The table below lists the electron affinity, band gap and ionisation energy of 12 films with (110) faces, calculated with r2SCAN in VASP 6.6.1.

| crystal | crystal structure | film | electron affinity (eV) | band gap (eV) | ionisation energy (eV) |
|---|---|---|---|---|---|
| AgGaS2(110) | I-42d | 14.0 Å | 4.203 | 2.000 | 6.2 |
| GaN(110) | zinc blende | 6.4 Å | 3.998 | 1.970 | 6.0 |
| AlAs(110) | zinc blende | 4.1 Å | 3.595 | 2.356 | 6.0 |
| CdO(110) | zinc blende | 9.0 Å | 5.041 | 0.748 | 5.8 |
| TaNO(110) | P2_1/c | 7.0 Å | 3.458 | 2.130 | 5.6 |
| NbVO4(110) | I4_1md | 7.0 Å | 4.925 | 0.454 | 5.4 |
| InN(110) | zinc blende | 8.9 Å | 4.722 | 0.593 | 5.3 |
| MgTe2(110) | Pa-3 | 12.4 Å | 3.833 | 1.206 | 5.0 |
| InSb(110) | zinc blende | 4.6 Å | 3.711 | 1.295 | 5.0 |
| SnC(110) | zinc blende | 5.3 Å, H-capped | 2.246 | 2.580 | 4.8 |
| CdSiBi2(110) | I-42d | 4.6 Å | 4.206 | 0.541 | 4.7 |
| C(110) | diamond | 8.8 Å, H-capped | 0.606 | 2.522 | 3.1 |

Of the crystals listed, CdO(110) has the largest electron affinity (5.041 eV) and C(110) the smallest (0.606 eV). On the whole, the electron affinity tends to fall as the band gap rises. AgGaS2(110) and MgTe2(110) go against this tendency. AgGaS2(110) has the larger band gap (2.000 eV against 1.206 eV), yet its electron affinity is larger (4.203 eV against 3.833 eV). CdO(110) and CdSiBi2(110) provide a further counter-example. The band gap is larger for CdO(110) than for CdSiBi2(110), at 0.748 eV and 0.541 eV respectively, whereas the electron affinity of CdO(110) (5.041 eV) is larger than that of CdSiBi2(110) (4.206 eV).